## Summary of density of states near the Fermi level, volume per atom and formation energy for crystals of space group P-6m2

For 10 crystals of space group P-6m2 we calculated the density of states near the Fermi level, volume per atom and formation energy with PBE in VASP 6.6.1. The values are set out in the following table.

| crystal | DOS within 0.2 eV of the Fermi level (states/eV per atom) | volume per atom (Å³) | formation energy (eV/atom) |
|---|---|---|---|
| In6GeS | 0.4 | 31.88 | 0.074 |
| LiY6Ag | 1.6 | 28.66 | 0.093 |
| Ti2P4S | 0.7 | 21.89 | -0.116 |
| In2NiCu2Au | 0.3 | 16.60 | 0.034 |
| Al3Cu3Ag2 | 0.3 | 15.79 | 0.028 |
| CdNi2Cu2Ge | 0.5 | 13.55 | 0.011 |
| Fe2SeS | 1.1 | 13.34 | -0.118 |
| Zr2NbN3 | 0.6 | 11.88 | -1.287 |
| Zr2TaNbN4 | 0.4 | 11.37 | -1.396 |
| W3Mo2N5 | 0.6 | 10.32 | -0.188 |

There is a general tendency for the volume per atom to be larger where the formation energy is higher. This does not hold for every pair. Al3Cu3Ag2 has the higher formation energy (0.028 eV/atom against -0.116 eV/atom for Ti2P4S), yet its volume per atom is smaller: 15.79 Å³ against 21.89 Å³. The 3 crystals that contain nitrogen have a mean volume per atom of 11.19 Å³, against 20.24 Å³ for the remainder.